### Poisson's ratio, minimum direct gap, longitudinal speed of sound and shear modulus for a set of crystals of space group P-3m1 that contain oxygen

In the following table, 18 crystals of space group P-3m1 that contain oxygen are compared by their Poisson's ratio, minimum direct gap, longitudinal speed of sound and shear modulus, each value calculated with PBEsol in the unnamed plane-wave code.

```
crystal     Poisson's ratio  minimum direct gap (eV)  longitudinal speed of sound (km/s)  shear modulus (GPa)
ScInW2O8             0.2975                      3.3                                 3.4                 17.4
SrPbO2               0.3665                      0.9                                 4.0                 27.3
K3NaSe2O8            0.2573                      3.8                                 4.1                 17.6
BaSrO2               0.3014                      2.8                                 4.8                 37.8
ScInCu2O4            0.3656                      1.1                                 6.0                 41.9
AlInCu2O4            0.3538                      1.3                                 6.1                 49.2
Ba3HfSn2O9           0.2431                      2.9                                 6.2                 98.1
SrCaO2               0.2761                      3.3                                 6.2                 52.0
Y2O3                 0.3475                      4.6                                 6.2                 51.3
Ba3ZrSn2O9           0.2457                      3.1                                 6.4                 95.5
LaLuAl2O6            0.3277                      3.6                                 6.5                 67.0
Ba3TiSn2O9           0.2403                      3.0                                 6.5                101.1
YGa2InO6             0.3184                      2.2                                 6.8                 74.5
LaYAl2O6             0.3321                      3.7                                 7.1                 63.6
AlGa2InO6            0.3311                      2.2                                 7.1                 75.4
LaScAl2O6            0.3261                      3.9                                 7.5                 69.3
Ba2SrTi3O9           0.2371                      2.0                                 7.6                116.0
Ba2CaTi3O9           0.2486                      2.0                                 7.8                110.6
```

A tendency can be seen for the longitudinal speed of sound to be higher in crystals whose shear modulus is higher. An exception to the tendency is found in Ba3HfSn2O9 and LaYAl2O6, where the shear modulus is higher for Ba3HfSn2O9 (98.1 GPa versus 63.6 GPa) while the longitudinal speed of sound of Ba3HfSn2O9 is lower (6.2 km/s versus 7.1 km/s). In the comparison of Ba3TiSn2O9 with LaScAl2O6, the tendency is broken once more. Here Ba3TiSn2O9 has the higher shear modulus of the two, at 101.1 GPa against 69.3 GPa, whereas its longitudinal speed of sound of 6.5 km/s is lower than the 7.5 km/s of LaScAl2O6. The shear modulus shows no steady trend through Ba3TiSn2O9 101.1 GPa, Ba3ZrSn2O9 95.5 GPa, Ba3HfSn2O9 98.1 GPa, where a single element descends its group. A mean shear modulus of 109.2 GPa is found for the 3 crystals that contain titanium, compared with 55.9 GPa for the others. Among these crystals, the highest shear modulus belongs to Ba2SrTi3O9 (116.0 GPa) and the lowest shear modulus to ScInW2O8 (17.4 GPa).